For 8 crystals that contain zinc I computed density and volume per atom at the PBEsol level in GPAW. The table gives the values. The mean atomic mass is not a result of the calculations. It follows directly from the formula.

```
crystal	density (g/cm³)	mean atomic mass (u)	volume per atom (Å³)
MgZnGe2As4 (I-4)	4.710	67	23.560
ZnCu2PbS4 (I-4)	5.415	66	20.237
ZnCdAsCl (R3m)	4.717	72	25.360
Mg3ZnSe4 (Cm)	3.744	57	25.177
Y3ZnAg2 (P-3m1)	6.717	91	22.573
Zn3P2 (P4_2/nmc)	4.798	52	17.864
ZnCdAu2 (P2/m)	13.906	143	17.068
TiZn2SnO6 (R3)	6.029	39	10.833
```

I find the largest volume per atom for ZnCdAsCl (25.360 Å³) and the smallest for TiZn2SnO6 (10.833 Å³). Crystals with a larger volume per atom mostly have a lower density.

Y3ZnAg2 and Zn3P2 are an exception. Y3ZnAg2 has the larger volume per atom (22.573 Å³ against 17.864 Å³). Yet its density is higher, at 6.717 g/cm³ against 4.798 g/cm³. Although the atoms of Y3ZnAg2 take up more room than those of Zn3P2, Y3ZnAg2 is the denser of the two. This follows from the mean atomic mass, which is 91 u for Y3ZnAg2 and 52 u for Zn3P2. Since density is that mass over the volume per atom, the heavier atoms outweigh the extra volume.